The table lists the substitution energy, density of states near the Fermi level and change in volume per atom of 13 boron-doped crystals, as calculated with r2SCAN in the unnamed plane-wave code.

```
crystal,crystal structure,defect,substitution energy (eV),DOS within 0.4 eV of the Fermi level (states/eV per atom),change in volume (%)
Si3Ge2SnC2,P3m1,"B-doped, cell of 32 atoms",-1.3,0.082,0.30
ZrTa5C6,P-3m1,"B-doped, cell of 48 atoms",0.1,0.275,0.34
TiWC2,R-3m,"B-doped, cell of 52 atoms",0.1,0.316,0.30
SiGe6C,P3m1,"B-doped, cell of 32 atoms",0.3,0.091,-3.56
HfTa2C3,Immm,"B-doped, −1.5% biaxial strain in the (001) plane, cell of 30 atoms",0.6,0.255,0.32
Pt2Si3Sn2C3,P3m1,"B-doped, cell of 40 atoms",0.6,0.219,0.33
Zr8C3N5,Cm,"B-doped, cell of 48 atoms",1.0,0.270,0.49
Hf5C2N3,R-3m,"B-doped, cell of 30 atoms",1.1,0.218,0.81
ZrTi2C3,P-3m1,"B-doped, cell of 24 atoms",1.4,0.173,0.92
Ti6AlSiC4,P-6m2,"B-doped, cell of 48 atoms",1.5,0.295,0.63
Ti2InN,P6_3/mmc,"B-doped, cell of 32 atoms",2.3,0.499,1.69
Ti2CN,R-3m,"B-doped, cell of 28 atoms",2.9,0.271,1.24
NbO,Pm-3m,"B-doped, cell of 24 atoms",5.9,0.288,1.69
```

The lowest substitution energy was calculated for B-doped Si3Ge2SnC2 and the highest for B-doped NbO, with values of −1.3 eV and 5.9 eV respectively. Where the change in volume per atom is larger, the substitution energy is mostly higher too. This tendency is not followed by B-doped ZrTa5C6 and B-doped HfTa2C3. Although B-doped ZrTa5C6 has the larger change in volume per atom (0.34 %, compared with 0.32 % for B-doped HfTa2C3), its substitution energy of 0.1 eV is lower than the 0.6 eV of B-doped HfTa2C3. Only neutral defects are treated, and the energies are stated for exchange of atoms with the pure elements.